Here we collect the density and formation energy of 12 crystals that contain fluorine. The values come from calculations with PBE+D3(BJ), run in ABINIT. The column for mean atomic mass does not come from the calculations. It is taken from the formula.

\begin{tabular}{lrrrr}
\hline
crystal & structure & density (g/cm³) & formation energy (eV/atom) & mean atomic mass (u) \\
\hline
MgF2 & rutile & 3.1 & -3.555 & 21 \\
K2AlF5 & P4/mmm & 2.5 & -3.272 & 25 \\
KAlAgF5 & Pmmm & 3.6 & -2.715 & 34 \\
AlAg2F5 & P4/mmm & 4.9 & -2.157 & 42 \\
Cs2SiF6 & Fm-3m & 3.8 & -3.205 & 45 \\
CdF2 & rutile & 5.3 & -2.163 & 50 \\
Cs2GeF6 & Fm-3m & 4.0 & -2.801 & 50 \\
RbF & CsCl type & 4.3 & -2.659 & 52 \\
RbF & zinc blende & 2.8 & -2.623 & 52 \\
RbF & rock salt & 3.8 & -2.734 & 52 \\
Cs2PbF6 & Fm-3m & 4.8 & -2.441 & 65 \\
HgF2 & rutile & 7.5 & -1.387 & 80 \\
\hline
\end{tabular}

In most cases, a higher formation energy comes with a higher density. An exception is RbF (zinc blende). Its formation energy of −2.623 eV/atom is higher than the −2.801 eV/atom of Cs2GeF6. Its density of 2.8 g/cm³ is lower than the 4.0 g/cm³ of Cs2GeF6. The density is highest for HgF2, at 7.5 g/cm³. It is lowest for K2AlF5, at 2.5 g/cm³.